We calculated the minimum direct gap and maximum zone-centre phonon frequency without LO shift of 9 crystals of space group Pm with PBE+D3(BJ), using the unnamed code, and collect the results in the table below.

```
crystal      minimum direct gap (eV)  max. phonon at Γ, no LO shift (cm⁻¹)
Bi3SbTe3Se3                      0.3                                167.72
CrWO6                            2.5                               1030.67
ZrPtSe2S2                        0.6                                336.99
CrTeO6                           1.2                               1033.55
CrMoSO5                          1.2                               1007.74
GeSnSe2S2                        0.4                                328.10
WSeS                             1.2                                418.78
Sc3SbTe3Se3                      0.9                                266.98
CrMoO6                           2.4                               1026.71
```

In general, the minimum direct gap increases with the maximum zone-centre phonon frequency without LO shift, so that a higher maximum zone-centre phonon frequency without LO shift mostly goes along with a larger minimum direct gap. This trend is not without exceptions. CrTeO6 has a higher maximum zone-centre phonon frequency without LO shift than CrMoO6 (1033.55 cm⁻¹ against 1026.71 cm⁻¹), yet its minimum direct gap is smaller (1.2 eV against 2.4 eV).